## Crystals that contain titanium compared by band gap and effective electron mass

For 7 crystals that contain titanium, the band gap and effective electron mass were calculated with revPBE in GPAW. The results are listed in the table below. The structures used here come from an earlier relaxation with PBE. No calculation is involved in the mean atomic mass, which follows from the composition given by the formula.

```
crystal                    mean atomic mass (u)  band gap (eV)  electron mass (mₑ)
Ba2TiPbO6 (P4mm)                          62.57          0.939               0.497
Ba4ZrHf2TiO12 (I4mm)                      61.87          2.684               0.769
HfTiO4 (Pc)                               48.39          2.886               2.059
TiGeO3 (cubic perovskite)                 33.70          2.014               0.286
TiSnPb2O6 (Fm-3m)                         67.70          2.563               0.306
HfTiS4 (P-4m2)                            59.10          0.314               0.153
TiGe2SnO6 (Pmm2)                          40.78          1.784               0.468
```

Crystals with a larger band gap tend to have a larger effective electron mass. TiGeO3 and Ba2TiPbO6 run against this tendency. Although the band gap of TiGeO3 is larger, 2.014 eV as against 0.939 eV, its effective electron mass (0.286 mₑ) is smaller than that of Ba2TiPbO6 (0.497 mₑ). The band gap is largest for HfTiO4 (2.886 eV) and smallest for HfTiS4 (0.314 eV).